For this table we took 15 crystals that contain cobalt and ran r2SCAN calculations in VASP to get their net spin moment per atom outside the frozen 4f shells and band gap on the k-point mesh. Before any of this, the crystal structures had been relaxed with PBE+U. Gaps under 0.1 eV are given as zero. Mean atomic mass was taken straight from the formula rather than from the calculations.

```
crystal,structure,"net moment per atom, without frozen 4f (μB)",gap on the k-point mesh (eV),mean atomic mass (u)
NdFe3Co4O12,P1,0.05,0.1,37
PrCo7O12,Immm,0.10,0.6,37
TbMn4Co3O12,Im-3,1.10,0.0,37
KTbCo2F8,I422,0.50,1.8,39
CaNdCoO4,Cmcm,0.00,0.3,44
PrCoO3,Pnma,0.00,0.8,50
Sr4Er2Co6O13,Fmmm,0.00,0.7,50
BaHoCo4O7,Cmc2_1,0.07,0.0,50
BaTmCo4O7,Cc,0.07,0.0,50
Ba2Pr2Co4O11,I4/mmm,0.60,0.0,51
ErCoO3,Pnma,0.00,1.0,55
BaTb2Co2O7,C2/m,0.33,0.0,57
Sm2CoO4,Cmce,0.00,1.3,61
Sm2CoPtO6,P2_1/c,0.30,1.4,65
Ho2CoPtO6,P2_1/c,0.30,1.4,68
```

When we split the table, the 3 crystals that contain terbium averaged a net spin moment per atom outside the frozen 4f shells of 0.64 μB and the rest one of 0.12 μB. The net spin moments per atom outside the frozen 4f shells and band gaps on the k-point mesh in the table did not line up in any clear way.